Using VASP with PBEsol, I calculated the mean nearest-neighbour distance and density of states near the Fermi level of 12 crystals that contain niobium, and these are the values.

```
crystal     structure  mean nearest-neighbour distance (Å)  DOS within 0.2 eV of the Fermi level (states/eV per atom)
SrCaHfNbO6      F-43m                                 2.17                                                      0.212
SrNbO3         P4/mbm                                 2.15                                                      0.250
HfNb2MoC4        C2/m                                 2.20                                                      0.416
Hf2TiNb2N5       Immm                                 2.17                                                      0.434
Nb4P2O          P-6m2                                 2.26                                                      0.463
Nb4VC2N3           Cm                                 2.12                                                      0.467
TiNbS4           Cmmm                                 2.38                                                      0.483
NbZnNi2        P4/mmm                                 2.53                                                      0.560
TiNb2CN2         Amm2                                 2.19                                                      0.683
NbMoSi2          R-3m                                 2.50                                                      0.878
NbCo2Cu          P3m1                                 2.48                                                      0.919
NbRu2Mo          P4mm                                 2.57                                                      1.135
```

The density of states near the Fermi level and the mean nearest-neighbour distance tend to go together: a higher density of states near the Fermi level mostly comes with a larger mean nearest-neighbour distance. Compared with HfNb2MoC4, Nb4VC2N3 has a higher density of states near the Fermi level (0.467 states/eV per atom against 0.416 states/eV per atom) and still a mean nearest-neighbour distance that is smaller (2.12 Å against 2.20 Å).

The density of states near the Fermi level ranges from 0.212 states/eV per atom for SrCaHfNbO6 to 1.135 states/eV per atom for NbRu2Mo. The mean density of states near the Fermi level is 0.308 states/eV per atom for the 3 crystals that contain oxygen and 0.664 states/eV per atom for the remaining ones.